Gathered in the table are 10 crystals that contain barium, together with their band gap and volume per atom as calculated with VASP using LDA.

| crystal | band gap (eV) | volume per atom (Å³) |
|---|---|---|
| BaS (rock salt) | 1.9 | 31.3 |
| Ba2IrO6F (Fm-3m) | 0.0 | 12.5 |
| BaSr3 (Fm-3m) | 0.0 | 49.7 |
| BaTiO3 (cubic perovskite) | 1.8 | 12.3 |
| BaSr (CsCl type) | 0.0 | 51.9 |
| Ba3Lu (Cu3Au type) | 0.0 | 43.6 |
| BaTe (rock salt) | 1.3 | 41.0 |
| BaF2 (fluorite) | 6.6 | 18.8 |
| BaSr (Cmmm) | 0.0 | 50.9 |
| BaTiO3 (R3m) | 2.4 | 12.4 |

Averaged over the 3 crystals that contain strontium, the band gap is 0.0 eV, while the other crystals average 2.0 eV. Taken together, the entries show the volume per atom falling as the band gap grows in most cases, so that a larger band gap mostly goes with a smaller volume per atom. A counterexample is provided by BaTe, whose band gap is larger than that of Ba2IrO6F (1.3 eV against 0.0 eV) while its volume per atom is larger (41.0 Å³ against 12.5 Å³). As is usual for LDA, the calculated band gaps are likely to be smaller than measured values. Because LDA tends to give slightly smaller volumes than those measured, the densities derived from it are usually slightly too high.